Calculated formation energy, band gap and effective hole mass of crystals that contain magnesium

Here we compare 13 crystals that contain magnesium by their formation energy, band gap and effective hole mass. The values are not measured but calculated, with PBEsol in VASP 6.6.1.

```
crystal        structure  formation energy (eV/atom)  band gap (eV)  hole mass (mₑ)
Mg3AsH3            Pm-3m                      -0.053          1.858            0.65
MgGeAs2            I-42d                      -0.231          0.679            0.13
Mg6SbAs3              Cm                      -0.532          0.590            0.15
MgCd5Se4S2          P3m1                      -0.683          0.763            0.29
MgZn5Se3S3          P3m1                      -0.825          1.548            0.33
Mg2GaAgSe2S2      Pmn2_1                      -0.891          1.788            0.92
Mg6Te4SeS           C2/m                      -0.970          0.407            0.46
Mg2ZnAl2Si3N8         Pm                      -1.136          2.113            0.97
Mg4SnSe3S2          R-3m                      -1.140          0.873            0.74
MgZn2CdO4          I-42m                      -1.659          0.796            0.51
MgZn3O4              R3m                      -1.785          0.994            0.57
MgZnO2             P-3m1                      -2.103          1.873            1.25
MgSc3ZnAlO8          R3m                      -3.087          3.768            1.04
```

By and large, the formation energy falls as the effective hole mass rises in this table, so that a larger effective hole mass usually means a lower formation energy. Compare Mg3AsH3 with MgZn5Se3S3. The effective hole mass of Mg3AsH3 is 0.65 mₑ, that of MgZn5Se3S3 0.33 mₑ, and yet the formation energy of Mg3AsH3 (-0.053 eV/atom) is higher than that of MgZn5Se3S3 (-0.825 eV/atom). Another counter-example is provided by Mg2GaAgSe2S2 and MgZn2CdO4. Of the two, Mg2GaAgSe2S2 has the larger effective hole mass (0.92 mₑ against 0.51 mₑ), but its formation energy (-0.891 eV/atom) is higher than that of MgZn2CdO4 (-1.659 eV/atom). The 4 crystals that contain oxygen have a mean formation energy of -2.159 eV/atom, the others one of -0.718 eV/atom. No crystal in the table exceeds Mg3AsH3 in formation energy, which reaches -0.053 eV/atom there, and none falls below MgSc3ZnAlO8, at -3.087 eV/atom. Calculations of this kind do not show whether all of these crystals can actually be made, and some of them exist only on paper.